Calculations with PBEsol in the unnamed code were carried out for 10 point defects in crystals that contain oxygen. The table gives the resulting gap between filled and empty levels, outward shift of the neighbours and defect formation energy.

```
crystal	crystal structure	defect	gap between filled and empty levels (eV)	mean outward shift of neighbours (Å)	defect formation energy (eV)
SiO2	Ima2	O vacancy (site 2 of 3), cell of 35 atoms	5.723	-0.3	1.20
CaSO4	Cmcm	O vacancy (site 1 of 2), cell of 47 atoms	5.421	-0.2	3.09
KClO3	P2_1/m	K vacancy, cell of 39 atoms	0.000	0.1	5.42
Li2NiO2	Immm	Li vacancy, cell of 44 atoms	0.000	0.1	2.46
Al2O3	R-3c	Al vacancy, cell of 39 atoms	0.000	0.2	4.47
InGaZnO4	Imma	Zn-on-In antisite, cell of 28 atoms	0.000	-0.1	1.88
Al3GaO6	Cm	O vacancy (site 2 of 6), cell of 29 atoms	3.015	-0.1	5.88
LaYO3	R32	La-on-Y antisite, cell of 40 atoms	3.815	0.1	0.47
Al2Ga2SnO8	C2/m	Ga vacancy, cell of 38 atoms	0.000	0.2	10.19
SiGeO4	C2	Si vacancy, cell of 35 atoms	0.460	-0.2	14.50
```

A larger outward shift of the neighbours mostly goes together with a smaller gap between filled and empty levels in this table. Not every pair follows the trend, however. The La-on-Y antisite in LaYO3 has a larger outward shift of the neighbours than the Zn-on-In antisite in InGaZnO4, with 0.1 Å compared with -0.1 Å, but its gap between filled and empty levels of 3.815 eV is larger than the 0.000 eV of the Zn-on-In antisite in InGaZnO4.

Only neutral defects are considered, and the energies refer to exchange of atoms with the pure elements.